Elemental crystals: density of states near the Fermi level and Fermi velocity

For 16 elemental crystals I computed the density of states near the Fermi level and Fermi velocity with AM05 in Elk 10.4.9, and the results are collected in the table below. The crystal structures were relaxed beforehand with r2SCAN.

```
crystal  structure  DOS within 0.2 eV of the Fermi level (states/eV per atom)  mean Fermi velocity (×10⁵ m/s)
Pd             fcc                                                        2.2                            2.86
Zr             bcc                                                        1.8                            3.86
Ta             bcc                                                        1.4                            5.88
Rh             fcc                                                        1.3                            6.06
W              fcc                                                        1.3                            4.66
Ba             bcc                                                        1.3                            3.60
Ta             fcc                                                        1.2                            5.57
W              hcp                                                        1.0                            5.15
Sn          I4/mmm                                                        0.5                           15.18
Li            R-3m                                                        0.5                            7.72
W              bcc                                                        0.4                            8.07
Cu        P6_3/mmc                                                        0.3                            9.65
Au             fcc                                                        0.3                           13.23
Ag             bcc                                                        0.3                           13.59
Cu            Cmcm                                                        0.3                            9.92
Ag             fcc                                                        0.3                           13.94
```

Of all the entries, Sn shows the highest Fermi velocity (15.18 ×10⁵ m/s) and Pd the lowest (2.86 ×10⁵ m/s). As a rough rule in this table, the density of states near the Fermi level is lower for crystals whose Fermi velocity is higher, although not every pair follows it. One pair that goes against the trend is Sn and Cu (P6_3/mmc). The Fermi velocity is 15.18 ×10⁵ m/s for Sn and 9.65 ×10⁵ m/s for Cu (P6_3/mmc), while the density of states near the Fermi level is 0.5 states/eV per atom and 0.3 states/eV per atom, so the density of states near the Fermi level of Sn is higher despite its higher Fermi velocity.